Computed mean nearest-neighbour distance, work function and density of states near the Fermi level for films that contain nitrogen

With PBE in the unnamed plane-wave code, the mean nearest-neighbour distance, work function and density of states near the Fermi level were calculated for 12 films that contain nitrogen, and the table collects the results.

```
crystal,crystal structure,film,mean nearest-neighbour distance (Å),work function (eV),DOS within 0.2 eV of the Fermi level (states/eV per atom)
Zr3HfNb2C3N3(10-10),P31m,14.3 Å,2.192,3.52,0.39
HfTiN2(001),Pmmn,5.3 Å,2.138,3.77,0.41
Hf3Ti2N5(100),C2/m,18.2 Å,2.139,4.10,0.44
NbN(10-10),–,"8 Å, Nb at the surface",2.157,3.62,0.47
Ta6C2N(11-20),P312,10.8 Å,2.120,3.65,0.58
In2CN(11-20),R-3m,6.7 Å,2.280,4.71,0.59
TiNb4N5(110),I4/mmm,6.6 Å,2.109,3.04,0.61
Ta3Mo2N5(11-20),–,"7 Å, Mo at the surface",2.138,4.47,0.66
TaW2N3(11-20),P-6m2,4.4 Å,2.111,4.16,0.72
TaW2MoN4(11-20),P3m1,5.7 Å,2.078,4.28,0.78
TiNb3N4(100),Imm2,4.4 Å,2.070,3.77,0.78
Ti2N(100),rutile,5.0 Å,2.020,3.34,1.52
```

Crystals with a larger mean nearest-neighbour distance tend to have a lower density of states near the Fermi level. An exception is In2CN(11-20): its mean nearest-neighbour distance is larger than that of HfTiN2(001) (2.280 Å against 2.138 Å), yet its density of states near the Fermi level is higher (0.59 states/eV per atom against 0.41 states/eV per atom).

Among the crystals, 3 contain hafnium. Their mean density of states near the Fermi level is 0.41 states/eV per atom, that of the others 0.75 states/eV per atom. At the extremes of density of states near the Fermi level stand Ti2N(100) with 1.52 states/eV per atom and Zr3HfNb2C3N3(10-10) with 0.39 states/eV per atom.